# How crystals of three elements compare in refractive index and volume per atom

This table gathers 7 crystals of three elements and gives the refractive index and volume per atom of each, as PBEsol predicts them in VASP.

| crystal | structure | long-wavelength refractive index | volume per atom (Å³) |
|---|---|---|---|
| KAgBr2 | Pmmm | 1.988 | 28.342 |
| Na2TeO3 | P-3 | 1.801 | 15.033 |
| CaSO4 | I4_1/a | 1.734 | 11.288 |
| HfNF | half-Heusler | 2.463 | 11.068 |
| Si5SnN8 | I-4 | 2.252 | 10.438 |
| ScBN2 | P3m1 | 2.793 | 9.992 |
| NbAlO4 | P-4m2 | 2.475 | 9.726 |

KAgBr2 has the largest volume per atom in the table, 28.342 Å³, while NbAlO4 has the smallest, 9.726 Å³. Where the refractive index is higher, the volume per atom tends to be smaller. With a refractive index of 1.988, KAgBr2 outranks CaSO4 at 1.734. Its volume per atom, however, comes out larger: 28.342 Å³ for KAgBr2 against 11.288 Å³ for CaSO4. Split the table in two: 3 crystals contain nitrogen and average a volume per atom of 10.499 Å³, and the remaining ones average 16.097 Å³.